# Calculated ionisation energy and minimum direct gap for films that contain zinc

The table below lists the ionisation energy and minimum direct gap of 15 films that contain zinc, calculated with PBE+D3 in CP2K 2026.2. The crystal structures had been relaxed with PBE before these calculations.

| crystal | crystal structure | film | ionisation energy (eV) | minimum direct gap (eV) |
|---|---|---|---|---|
| ZnGeO3(11-20) | R3c | 7.6 Å | 7.18 | 1.55 |
| Zn3CdS4(11-20) | – | 8 Å, S at the surface | 6.20 | 2.28 |
| Zn6Cd2SeS7(11-20) | – | 8 Å, Se at the surface | 6.13 | 2.25 |
| ZnS(10-10) | wurtzite | 13.3 Å | 6.05 | 2.17 |
| MgZn3O4(11-20) | P3m1 | 4.9 Å | 5.93 | 1.89 |
| MgZnO2(100) | Pmn2_1 | 9.9 Å | 5.86 | 2.05 |
| ZnAlInO4(11-20) | R3m | 4.9 Å | 5.76 | 1.28 |
| ZnIn2Se4(101) | I-42m | 10.5 Å | 5.74 | 1.01 |
| Zn3Te2Se(10-10) | – | 11 Å, Se at the surface | 5.48 | 1.39 |
| ZnCdTeSe(11-20) | R3m | 4.4 Å | 5.47 | 2.15 |
| ZnTe(10-10) | – | 11 Å, Te at the surface | 5.21 | 1.57 |
| Zn3Te2O(10-10) | – | 11 Å, O at the surface | 5.16 | 0.58 |
| ZnAs(001) | Pbca | 3.8 Å | 4.71 | 1.43 |
| CaZn2As2(11-20) | P-3m1 | 6.3 Å | 4.28 | 0.60 |
| K4ZnP2(11-20) | R-3m | 5.7 Å | 2.11 | 0.56 |

At the top of the range for minimum direct gap was Zn3CdS4(11-20) with 2.28 eV. At the bottom was K4ZnP2(11-20) with 0.56 eV. In most cases, the crystals with the higher ionisation energy also showed the larger minimum direct gap. ZnGeO3(11-20) and ZnCdTeSe(11-20) went against the tendency. The ionisation energy was higher for ZnGeO3(11-20) (7.18 eV) than for ZnCdTeSe(11-20) (5.47 eV), while the minimum direct gap of ZnGeO3(11-20) (1.55 eV) was smaller than that of ZnCdTeSe(11-20) (2.15 eV). Although their ionisation energies were close, 5.48 eV for Zn3Te2Se(10-10) and 5.47 eV for ZnCdTeSe(11-20), the minimum direct gap differed clearly: 1.39 eV against 2.15 eV.